## Mean nearest-neighbour distance, surface energy, work function and density of states near the Fermi level of films that contain zirconium from calculation

The table lists 20 films that contain zirconium with their mean nearest-neighbour distance, surface energy, work function and density of states near the Fermi level, calculated with PBEsol in the unnamed plane-wave code.

```
crystal	crystal structure	film	mean nearest-neighbour distance (Å)	surface energy (J/m²)	work function (eV)	DOS within 0.2 eV of the Fermi level (states/eV per atom)
ZrHf5(11-20)	P-6m2	4.7 Å	2.9487	1.964	3.43	1.187
Zr2AlC(10-10)	P6_3/mmc	8.5 Å	2.3794	2.311	3.83	0.616
ZrHfN(100)	Pmn2_1	4.9 Å	2.1052	2.466	3.49	0.921
ZrVC2(10-10)	R-3m	3.6 Å	2.0503	2.840	3.33	0.398
Zr2Cu(001)	I4/mmm	22.1 Å	2.8048	2.306	4.01	1.095
ZrHfTi2N2(100)	Cmmm	7.0 Å	2.0990	2.225	3.63	0.695
ZrTiN(100)	Cmmm	3.5 Å	2.1014	2.208	3.83	0.756
Zr3C2N(10-10)	P-31m	14.6 Å	2.2387	2.933	3.31	0.413
ZrHf2TiN4(010)	C2/m	7.9 Å	2.1026	2.970	3.31	0.561
Zr2Sb(100)	I4/mmm	10.2 Å	2.8906	1.688	3.64	1.057
ZrTaNb2N4(11-20)	P3m1	7.5 Å	2.0988	2.826	3.95	0.628
ZrNi4As2(001)	P4_2/mnm	3.7 Å	2.3699	1.754	4.62	0.997
ZrV2CN2(11-20)	P3m1	6.1 Å	1.9485	2.398	3.61	0.512
ScZrGa2Ge2(010)	Amm2	9.7 Å	2.7475	1.380	4.14	0.440
Zr4AgAu(110)	P4/mmm	9.2 Å	2.8939	1.868	3.83	1.397
ZrTiCoSi2(100)	I-4m2	7.5 Å	2.4416	1.984	4.14	0.748
ZrTiSi2(010)	Pmn2_1	6.7 Å	2.4805	2.642	2.74	0.557
Zr2SiGe(010)	Pmn2_1	21.0 Å	2.6160	2.294	2.75	0.427
ZrVSe4(010)	Pc	6.3 Å	2.4029	0.734	5.30	0.520
ZrMn2(10-10)	P6_3/mmc	4.2 Å	2.4466	2.596	3.56	1.387
```

ZrHf2TiN4(010) has the highest surface energy in the table, 2.970 J/m², and ZrVSe4(010) the lowest, 0.734 J/m². The work function and the surface energy tend to move in opposite directions: a larger work function usually means a lower surface energy. The tendency does not hold for ZrTaNb2N4(11-20) and ZrHf5(11-20). Although ZrTaNb2N4(11-20) has the larger work function, 3.95 eV compared with 3.43 eV, its surface energy of 2.826 J/m² is higher than the 1.964 J/m² of ZrHf5(11-20). Another exception is Zr2Cu(001) compared with Zr2Sb(100). Although Zr2Cu(001) has the larger work function, 4.01 eV against 3.64 eV for Zr2Sb(100), it has a higher surface energy: 2.306 J/m² against 1.688 J/m². A mean surface energy of 2.575 J/m² holds for the 7 crystals that contain nitrogen, against 2.028 J/m² for the rest.